**Mean nearest-neighbour distance and transverse speed of sound of crystals with the Heusler structure**

The following table gathers 10 crystals with the Heusler structure, together with their mean nearest-neighbour distance and transverse speed of sound as calculated at the r2SCAN level in the unnamed code.

| crystal | mean nearest-neighbour distance (Å) | transverse speed of sound (km/s) |
|---|---|---|
| Al2RhRu | 2.577 | 4.030 |
| AlGaRu2 | 2.589 | 3.486 |
| Ti2CrPt | 2.659 | 2.849 |
| V2CrFe | 2.481 | 4.033 |
| AlGaCo2 | 2.453 | 3.724 |
| LiSc2Rh | 2.834 | 2.416 |
| Al2NiRu | 2.531 | 3.766 |
| LiSc2Co | 2.777 | 2.521 |
| VRuGe2 | 2.643 | 1.352 |
| LiCo2Sn | 2.545 | 3.143 |

If you plot the mean nearest-neighbour distance against the transverse speed of sound, most points follow a falling trend, so a higher transverse speed of sound usually means a smaller mean nearest-neighbour distance. You can see an exception in Al2RhRu and AlGaCo2: Al2RhRu has the higher transverse speed of sound of the two, 4.030 km/s compared with 3.724 km/s, and still its mean nearest-neighbour distance (2.577 Å) is larger than that of AlGaCo2 (2.453 Å). A further exception is LiSc2Co. Its transverse speed of sound of 2.521 km/s is higher than that of VRuGe2, which has 1.352 km/s, but its mean nearest-neighbour distance is larger, at 2.777 Å compared with 2.643 Å. Of all the crystals here, LiSc2Rh has the largest mean nearest-neighbour distance (2.834 Å), while AlGaCo2 has the smallest (2.453 Å).